For 8 crystals that contain nitrogen, mean nearest-neighbour distance, Fermi velocity and density of states near the Fermi level were calculated with PBE, using CP2K. The results are collected below.

```
crystal	mean nearest-neighbour distance (Å)	mean Fermi velocity (×10⁵ m/s)	DOS within 0.2 eV of the Fermi level (states/eV per atom)
Ru2N (R-3m)	2.145	4.298	1.09
Ti2SiN (R-3m)	2.242	3.983	0.68
FeCoN2 (P-4m2)	1.827	3.202	0.66
WMoN2 (P3m1)	1.994	3.613	0.66
WMoN2 (P-3m1)	2.178	7.250	0.45
TiCrN2 (P4/mmm)	2.091	5.579	0.33
TiPbN2 (R-3m)	2.276	3.007	0.16
AlGaAsN (Pmm2)	2.119	4.718	0.16
```

Across these crystals, the mean nearest-neighbour distance varies without a clear dependence on the density of states near the Fermi level.